### Table of work function and mean nearest-neighbour distance for single layers

Each row of the table is one of 10 single layers, with its work function and mean nearest-neighbour distance as obtained from PBEsol calculations in the unnamed code.

```json
[
  {"crystal": "ScTe3", "work function (eV)": 5.05, "mean nearest-neighbour distance (Å)": 2.8212},
  {"crystal": "MnFeI4", "work function (eV)": 4.99, "mean nearest-neighbour distance (Å)": 2.7997},
  {"crystal": "ZrHfTeSe3", "work function (eV)": 5.04, "mean nearest-neighbour distance (Å)": 2.6893},
  {"crystal": "MnFeBr4", "work function (eV)": 5.21, "mean nearest-neighbour distance (Å)": 2.6010},
  {"crystal": "ZrTiSe4", "work function (eV)": 5.33, "mean nearest-neighbour distance (Å)": 2.5738},
  {"crystal": "TiPTe3", "work function (eV)": 4.17, "mean nearest-neighbour distance (Å)": 2.5094},
  {"crystal": "MnFeCl4", "work function (eV)": 5.44, "mean nearest-neighbour distance (Å)": 2.4525},
  {"crystal": "NbW2Se3S3", "work function (eV)": 5.51, "mean nearest-neighbour distance (Å)": 2.4417},
  {"crystal": "TiClO", "work function (eV)": 5.16, "mean nearest-neighbour distance (Å)": 2.1242},
  {"crystal": "MnFeF4", "work function (eV)": 4.77, "mean nearest-neighbour distance (Å)": 2.0822}
]
```

The largest work function in the table belongs to NbW2Se3S3 (5.51 eV), and the smallest to TiPTe3 (4.17 eV). For these crystals, the work function does not follow the mean nearest-neighbour distance in any clear way. Taken together, the 3 crystals in the table that contain tellurium have a mean work function of 4.75 eV. For the other crystals, the mean is 5.20 eV.